In this experiment 8 point defects in crystals that contain sulfur were calculated with PBE+D3(BJ) in GPAW 26.7.0, and their distance to the site's neighbours and density of states near the Fermi level are set out below.

| crystal | crystal structure | defect | mean distance to neighbours (Å) | DOS within 0.4 eV of the Fermi level (states/eV per atom) |
|---|---|---|---|---|
| NbSeS | P-3m1 | Cl-doped, cell of 24 atoms | 2.565 | 0.6 |
| V2SeS3 | P3m1 | 8.33% Br | 2.541 | 0.5 |
| TaNbSe2S2 | P-6m2 | Sb-doped, cell of 24 atoms | 2.642 | 0.5 |
| NbWSe2S2 | P-6m2 | Cl-doped, cell of 24 atoms | 2.505 | 0.5 |
| Sn2TeSeS2 | P3m1 | 25% As | 2.750 | 0.4 |
| TiNbSn2S8 | P3m1 | 12.5% As | 2.632 | 0.3 |
| TaMoS4 | P-6m2 | Nb-doped, cell of 24 atoms | 2.450 | 0.3 |
| TaW2MoS8 | Pmm2 | Sb-doped, cell of 24 atoms | 2.577 | 0.2 |

The highest density of states near the Fermi level belongs to Cl-doped NbSeS (0.6 states/eV per atom) and the lowest to Sb-doped TaW2MoS8 (0.2 states/eV per atom). No clear relation between the distance to the site's neighbours and the density of states near the Fermi level appears in this table. A mean density of states near the Fermi level of 0.5 states/eV per atom is found for the 5 crystals that contain selenium, and of 0.3 states/eV per atom for the rest.